Here we look at 6 crystals that contain oxygen. For each one, the effective electron mass, effective hole mass and minimum direct gap were computed with PBEsol+D3, using GPAW 26.7.0, and the results are collected in the table. The geometry of each crystal comes from an earlier relaxation with PBE, a separate method.

```
crystal,electron mass (mₑ),hole mass (mₑ),minimum direct gap (eV)
Ge3SnO8 (Cmmm),0.18,1.39,0.767
Al2TeO6 (Cmmm),0.26,2.49,0.434
MgO (wurtzite),0.32,0.82,3.201
Si2As2O (Cmc2_1),0.43,0.80,1.441
Si2P2O (Cmc2_1),0.48,0.87,1.733
SiP2O7 (P6_3/m),0.54,1.85,5.829
```

Of all the crystals listed, SiP2O7 has the largest minimum direct gap and Al2TeO6 the smallest minimum direct gap, with 5.829 eV and 0.434 eV. A crystal with a larger minimum direct gap will, more often than not, also have a larger effective electron mass. Ge3SnO8 and Al2TeO6 run against this tendency. Ge3SnO8 has the larger minimum direct gap of the two (0.767 eV and 0.434 eV), while its effective electron mass is smaller (0.18 mₑ and 0.26 mₑ).